### Crystals of space group C2/m: minimum direct gap, volume per atom and density

The table lists the minimum direct gap, volume per atom and density of 17 crystals of space group C2/m, calculated with PBE in VASP. The formula alone fixes the mean atomic mass, so it is not a calculated result.

```
crystal	minimum direct gap (eV)	volume per atom (Å³)	mean atomic mass (u)	density (g/cm³)
Pb4Te2SeS	0.662	31.79	149.4	7.803
Zn2CdSnO4	1.116	13.11	53.2	6.744
Li5TaO5	3.850	9.95	26.9	4.486
SiSn3O8	1.019	11.34	42.7	6.250
Mg5SnO6	1.328	10.88	28.0	4.276
TlAu7O4	0.682	19.73	137.3	11.550
Sc2O3	4.395	13.25	27.6	3.455
Na3HF2	4.270	13.27	18.0	2.252
MgZn2Cd2O5	1.398	11.56	46.0	6.605
ZnPtSe2	0.971	21.64	104.6	8.027
Y4PClO4	0.754	18.12	48.6	4.454
Mg2HfSn2O8	2.296	12.90	45.6	5.865
Ti3GeO8	1.391	10.46	28.7	4.552
Sc4InN5	1.356	11.84	36.5	5.115
YAl5N6	1.877	9.62	25.7	4.427
LaAlO3	2.479	13.85	42.8	5.129
Sc2Al2GaN5	1.580	10.02	28.4	4.700
```

The table shows a tendency for the volume per atom to increase with the mean atomic mass. SiSn3O8 and Na3HF2 go against this tendency: SiSn3O8 has the higher mean atomic mass (42.7 u against 18.0 u), yet its volume per atom is smaller (11.34 Å³ against 13.27 Å³). The volume per atom peaks at 31.79 Å³ for Pb4Te2SeS and bottoms out at 9.62 Å³ for YAl5N6.